The following table summarises the ionisation energy, mean nearest-neighbour distance and minimum direct gap obtained so far for 6 films with (110) faces. Every value comes from a calculation with optB88-vdW, run in SIESTA.

```
crystal        crystal structure                     film  ionisation energy (eV)  mean nearest-neighbour distance (Å)  minimum direct gap (eV)
LiCl(110)              rock salt                   14.3 Å                     6.7                                 2.49                      5.2
ZrSnS4(110)                 Imma                   10.3 Å                     6.2                                 2.50                      0.9
CdSnP2(110)                I-42d                    8.3 Å                     5.3                                 2.56                      1.0
Cd3Te2S(110)                   –   14 Å, S at the surface                     5.3                                 2.69                      0.8
Cd3Te2Se(110)                  –  14 Å, Se at the surface                     5.4                                 2.74                      1.0
CdTe(110)                      –  14 Å, Te at the surface                     5.2                                 2.82                      1.1
```

Among these crystals, CdTe(110) has the largest mean nearest-neighbour distance, at 2.82 Å, while LiCl(110) has the smallest, at 2.49 Å. Looking across the table, the ionisation energy and the mean nearest-neighbour distance mostly move in opposite directions, so that a higher ionisation energy usually comes with a smaller mean nearest-neighbour distance. Against this trend, Cd3Te2Se(110) combines a higher ionisation energy than CdSnP2(110) (5.4 eV versus 5.3 eV) with a mean nearest-neighbour distance that is larger (2.74 Å versus 2.56 Å).